Crystals of space group R3: density and volume per atom

This table covers density and volume per atom for 8 crystals of space group R3. The numbers come from calculations. They were run in SevenNet with SevenNet-l3i5. The mean atomic mass comes straight from the chemical formula. It is not part of the calculations.

| crystal | density (g/cm³) | mean atomic mass (u) | volume per atom (Å³) |
|---|---|---|---|
| Ta3Nb3AlPt | 12.280 | 130.45 | 17.6 |
| CaSc2ZrO6 | 4.090 | 31.72 | 12.9 |
| LuGa4In3O12 | 6.811 | 49.52 | 12.1 |
| LiTa2AuO6 | 9.167 | 66.18 | 12.0 |
| LiTa2AgO6 | 7.999 | 57.27 | 11.9 |
| Ti3InO6 | 5.077 | 35.44 | 11.6 |
| LiTa2CuO6 | 7.910 | 52.84 | 11.1 |
| TiZn2GeO6 | 5.619 | 34.73 | 10.3 |

A higher mean atomic mass mostly goes with a higher density. The link is not strict. Ti3InO6 and TiZn2GeO6 break this trend. Ti3InO6 has the higher mean atomic mass of the two, 35.44 u against 34.73 u. Yet its density is lower: 5.077 g/cm³ against 5.619 g/cm³. The atoms of Ti3InO6 are heavier than those of TiZn2GeO6. Still, Ti3InO6 is less dense. Its volume per atom is 11.6 Å³. For TiZn2GeO6 it is 10.3 Å³. Density is mean atomic mass divided by volume per atom. So this difference in volume explains the result. Group the crystals by whether they contain tantalum. The 4 that do average 9.339 g/cm³ in density. The others average 5.399 g/cm³.